We report density, mean nearest-neighbour distance and minimum direct gap of 8 crystals that contain germanium, all computed with BLYP using VASP.

| crystal | structure | density (g/cm³) | mean nearest-neighbour distance (Å) | minimum direct gap (eV) |
|---|---|---|---|---|
| Si2GeO6 | C222 | 2.7 | 1.645 | 4.3 |
| SiGe | zinc blende | 3.6 | 2.471 | 0.7 |
| SiGe | Pmma | 3.6 | 2.448 | 0.6 |
| SiGe | P3m1 | 3.6 | 2.455 | 0.3 |
| GeSiC2 | R3m | 4.4 | 1.934 | 3.0 |
| TiGe2SnO6 | P4/mmm | 5.2 | 2.148 | 1.8 |
| GeO2 | rutile | 5.7 | 1.920 | 0.8 |
| HfGeO4 | Cmmm | 7.5 | 1.984 | 1.4 |

SiGe (zinc blende) has the largest mean nearest-neighbour distance (2.471 Å), Si2GeO6 the smallest (1.645 Å). A larger mean nearest-neighbour distance tends to go with a smaller minimum direct gap. The trend does not hold for TiGe2SnO6 and GeO2: with a larger mean nearest-neighbour distance (2.148 Å against 1.920 Å), TiGe2SnO6 has a larger minimum direct gap (1.8 eV against 0.8 eV). Volumes from BLYP are usually slightly larger than measured, making densities slightly too low.